Results for crystals that contain iridium: bulk modulus and density

We calculated the bulk modulus and density of 7 crystals that contain iridium with SevenNet-l3i5, using SevenNet 0.13.0, and collected the results in this table. Unlike the other columns, the mean atomic mass is simply worked out from each formula.

| crystal | structure | mean atomic mass (u) | bulk modulus (GPa) | density (g/cm³) |
|---|---|---|---|---|
| HfIrRu2O8 | P2/m | 58 | 251.22 | 8.6 |
| Ni2PdIrSi4 | Pm | 66 | 166.89 | 8.1 |
| BaSrIr2O6 | P4/mmm | 71 | 167.54 | 8.9 |
| Al2CoIr | P4/mmm | 76 | 215.60 | 10.1 |
| PtIrSi | half-Heusler | 138 | 232.51 | 14.9 |
| TiIr7 | Fm-3m | 174 | 345.29 | 20.1 |
| Ta2IrW | Heusler | 184 | 269.72 | 18.5 |

The bulk modulus ranges from 166.89 GPa for Ni2PdIrSi4 up to 345.29 GPa for TiIr7. In most cases, the crystals with a higher density also show a higher bulk modulus. Al2CoIr and HfIrRu2O8 go against the trend. With 10.1 g/cm³ against 8.6 g/cm³, Al2CoIr has the higher density, yet its bulk modulus of 215.60 GPa is lower than the 251.22 GPa of HfIrRu2O8.